For 15 crystals of space group P6/mmm, the elastic constant C33 and Debye temperature were calculated with PET-OMat-S, using UPET. The results are collected in the table that follows.

```
crystal   C33 (GPa)  elastic Debye temperature (K)
ZrTi3B8      409.20                           1079
YB2          315.44                            767
TaB2         406.70                            638
Al2Mo        380.38                            486
LuCo3P2      374.45                            443
SrNi5        224.93                            375
GdCo3Ni2     242.17                            352
ThV2H2       259.73                            334
YPd4B        247.23                            316
LaFe3Sn2     146.14                            305
LuCu5        197.19                            298
In2Ni3Au     178.43                            251
LaPd3Pt2     261.37                            248
Hf           217.44                            233
ThAg2        100.16                            196
```

The elastic constant C33 ranges from 100.16 GPa for ThAg2 to 409.20 GPa for ZrTi3B8. Broadly speaking, elastic constant C33 and Debye temperature increase together in this table. One departure from the rule concerns LaPd3Pt2 and SrNi5. Although LaPd3Pt2 has the higher elastic constant C33 (261.37 GPa, compared with 224.93 GPa), its Debye temperature of 248 K is lower than the 375 K of SrNi5. Separating out the 4 crystals that contain boron gives an average elastic constant C33 of 344.64 GPa for this group and 234.76 GPa for all others. ZrTi3B8 and TaB2 have nearly the same elastic constant C33, 409.20 GPa and 406.70 GPa, but clearly different Debye temperatures: 1079 K and 638 K.